The table below lists the mean nearest-neighbour distance, density and Young's modulus of 10 crystals of space group P-4m2 that contain tin, all calculated with PET-MAD-S 1.6 in UPET 0.3.1.

```
crystal       mean nearest-neighbour distance (Å)  density (g/cm³)  Young's modulus (GPa)
GeSn3                                        2.73            5.512                   53.0
SiGeSn6                                      2.71            5.315                   56.5
SiSn3                                        2.69            5.107                   59.2
SiGeSn2                                      2.63            4.983                   63.6
SrCa3Hg2Sn2                                  3.34            6.054                   82.3
SiGe2Sn                                      2.49            4.875                   85.5
Si3Sn                                        2.44            3.588                  104.7
NbV5Sn2                                      2.54            7.783                  129.1
TiSnC2                                       2.09            5.409                  158.0
HfWSi4Sn2O16                                 1.70            6.303                  275.3
```

At one end of the range stands HfWSi4Sn2O16, with a Young's modulus of 275.3 GPa, and at the other GeSn3, with 53.0 GPa. On the whole, the Young's modulus is lower where the mean nearest-neighbour distance is larger, although the trend is not strict. Among the departures from this tendency is SrCa3Hg2Sn2. Its mean nearest-neighbour distance of 3.34 Å exceeds the 2.71 Å of SiGeSn6, whereas its Young's modulus (82.3 GPa) is higher than the 56.5 GPa found for SiGeSn6.